Computed shear modulus and density for crystals of three elements

For 14 crystals of three elements, we calculated the shear modulus and density with SevenNet-0, using SevenNet. The results are collected in the table below.

| crystal | structure | shear modulus (GPa) | density (g/cm³) |
|---|---|---|---|
| RbMnH3 | cubic perovskite | 28.29 | 3.75 |
| In2AsP | P3m1 | 23.27 | 5.00 |
| In2AsP | Pmn2_1 | 22.57 | 5.01 |
| Ti4CrN5 | R-3m | 83.31 | 5.42 |
| Ti5SnC6 | C2/m | 126.67 | 5.53 |
| Sr3PbO4 | Pm-3m | 38.23 | 6.21 |
| KInPt | half-Heusler | 18.97 | 6.92 |
| AlCuAg | P3m1 | 20.56 | 7.23 |
| GdY2Fe9 | R3m | 34.80 | 7.60 |
| VMn2Sn | Heusler | 60.87 | 8.46 |
| CuAg11Sn4 | Pm | 11.01 | 9.37 |
| Lu2YN3 | Immm | 102.94 | 9.56 |
| Ga5Co2Ru3 | R-3m | 56.98 | 9.62 |
| Hf2AlCu | P3m1 | 12.94 | 10.05 |

Looking at the density, the largest value belongs to Hf2AlCu (10.05 g/cm³) and the smallest to RbMnH3 (3.75 g/cm³). We find no clear relation between the shear modulus and the density in this table.